### Computed values for crystals that contain niobium: density and volume per atom

The table lists the density and volume per atom of 16 crystals that contain niobium, calculated with PBE+D3(BJ) in VASP. The mean atomic mass in the table is fixed by the formula of each crystal, so no calculation is needed for it.

| crystal | structure | mean atomic mass (u) | density (g/cm³) | volume per atom (Å³) |
|---|---|---|---|---|
| Ta2NbTe4Se2 | Cm | 124.8 | 8.8 | 23.7 |
| NbSbI | P3m1 | 113.9 | 7.5 | 25.3 |
| Nb2W2TeSe7 | Pm | 102.8 | 8.2 | 20.9 |
| NbMoSe4 | Pmmn | 84.1 | 6.9 | 20.3 |
| Nb3ReSe4S4 | P3m1 | 75.8 | 6.5 | 19.5 |
| NbW3S8 | P-6m2 | 75.1 | 7.1 | 17.7 |
| NbInP2Br2 | Pm | 71.6 | 4.8 | 24.7 |
| NbMoSeS3 | P-6m2 | 60.7 | 5.4 | 18.6 |
| ZrHfNb2S8 | P2/m | 59.3 | 5.0 | 19.7 |
| NbMo3SeS7 | P3m1 | 57.0 | 5.3 | 17.9 |
| NbSnS4 | P2/m | 56.6 | 4.5 | 21.0 |
| NbMo3S8 | Imm2 | 53.1 | 5.0 | 17.5 |
| NbMoS4 | C2/m | 52.8 | 4.9 | 17.9 |
| Ti2NbReS8 | P3m1 | 52.6 | 4.8 | 18.1 |
| Nb3MoS8 | P-6m2 | 52.6 | 4.8 | 18.4 |
| LiNbNCl | P-6m2 | 37.3 | 4.9 | 12.6 |

- There is a general trend in the table. When the mean atomic mass is higher, the volume per atom is in most cases larger as well.
- Not every pair follows the tendency. NbW3S8 has the higher mean atomic mass (75.1 u, compared with 56.6 u for NbSnS4), yet its volume per atom is smaller (17.7 Å³, compared with 21.0 Å³).
- The volume per atom ranges from 12.6 Å³ for LiNbNCl to 25.3 Å³ for NbSbI.